For 13 crystals of space group C2/m I calculated the maximum zone-centre phonon frequency without LO shift, shear modulus and longitudinal speed of sound with SevenNet-l3i5, using SevenNet 0.13.0, and the following table sets out the results. Unlike the other values, the mean atomic mass follows from the chemical formula and not from the calculations.

| crystal | mean atomic mass (u) | max. phonon at Γ, no LO shift (cm⁻¹) | shear modulus (GPa) | longitudinal speed of sound (km/s) |
|---|---|---|---|---|
| Hf2In2O7 | 63.51 | 876.0 | 28.73 | 4.63 |
| HfRuPb2O6 | 79.00 | 787.4 | 43.91 | 4.88 |
| K8NbGaO8 | 33.52 | 709.8 | 8.82 | 3.58 |
| HfTa3O8 | 70.78 | 599.9 | 68.02 | 5.86 |
| HfNb2N3 | 67.72 | 598.2 | 87.18 | 6.17 |
| TlAu7O4 | 137.26 | 598.2 | 7.34 | 2.36 |
| Hf2NbVN4 | 69.61 | 569.7 | 108.88 | 6.06 |
| AlIn6N7 | 58.14 | 563.5 | 69.68 | 5.52 |
| HfMoN2 | 75.61 | 539.0 | 71.49 | 4.98 |
| HfWMo2N4 | 76.28 | 534.2 | 101.22 | 5.67 |
| Zr7NbN8 | 52.72 | 505.1 | 115.76 | 7.49 |
| Lu3In2P5 | 90.94 | 286.0 | 30.59 | 4.27 |
| CuIr | 127.88 | 283.5 | 34.53 | 4.01 |

As a rough rule, the higher the shear modulus, the higher the longitudinal speed of sound, with some exceptions. Not every pair fits. For HfMoN2 and HfTa3O8 the shear modulus is 71.49 GPa and 68.02 GPa, the longitudinal speed of sound 4.98 km/s and 5.86 km/s, so HfMoN2 has the lower longitudinal speed of sound in spite of its higher shear modulus.